For 9 films with (110) faces, we calculated the work function and net spin moment per atom with PBE, using SIESTA. The results are collected in the table that follows. The atomic positions and cell shapes come from an earlier relaxation with PBEsol, a different method from the one used for the values themselves.

```
crystal        crystal structure    film  work function (eV)  net moment per atom (μB)
AlCoCu(110)         half-Heusler   9.7 Å                4.08                       0.1
VNiP(110)           half-Heusler   9.5 Å                4.12                       0.5
MnNi(110)              CsCl type  12.2 Å                4.38                       2.2
FeNi(110)                 P4/mmm   3.5 Å                4.39                       1.8
VNiSi(110)          half-Heusler   9.6 Å                4.43                       0.0
MnCo2Si(110)             Heusler   5.9 Å                4.54                       1.1
Fe3Si(110)                 Fm-3m   3.9 Å                4.57                       1.7
CoNiCu(110)                 I4mm   3.5 Å                4.61                       0.8
CoNi2Pd2(110)               I4mm   7.4 Å                4.63                       0.8
```

The net spin moment per atom does not appear to follow the work function in any clear way for this set of crystals. The net spin moment per atom ranges from 0.0 μB for VNiSi(110) up to 2.2 μB for MnNi(110).